Calculated maximum zone-centre phonon frequency without LO shift and density of crystals of space group Fd-3m

Calculated values of maximum zone-centre phonon frequency without LO shift and density are given for 8 crystals of space group Fd-3m. All calculations were carried out in UPET 0.3.1 at the PET-OMat-S level.

```
crystal   max. phonon at Γ, no LO shift (cm⁻¹)  density (g/cm³)
AlIn                                       133            5.199
SnS2                                       306            4.177
HfS2                                       326            5.781
AuO2                                       467            7.489
Ru3O4                                      532            7.549
La2V2O7                                    671            5.735
KTlO2                                      682            3.960
La2Ti2O7                                   691            5.592
```

The densities range from 3.960 g/cm³ for KTlO2 to 7.549 g/cm³ for Ru3O4. No tendency linking the maximum zone-centre phonon frequency without LO shift to the density could be identified from these data. KTlO2 and La2Ti2O7 have nearly the same maximum zone-centre phonon frequency without LO shift (682 cm⁻¹ and 691 cm⁻¹) but clearly different densities (3.960 g/cm³ and 5.592 g/cm³).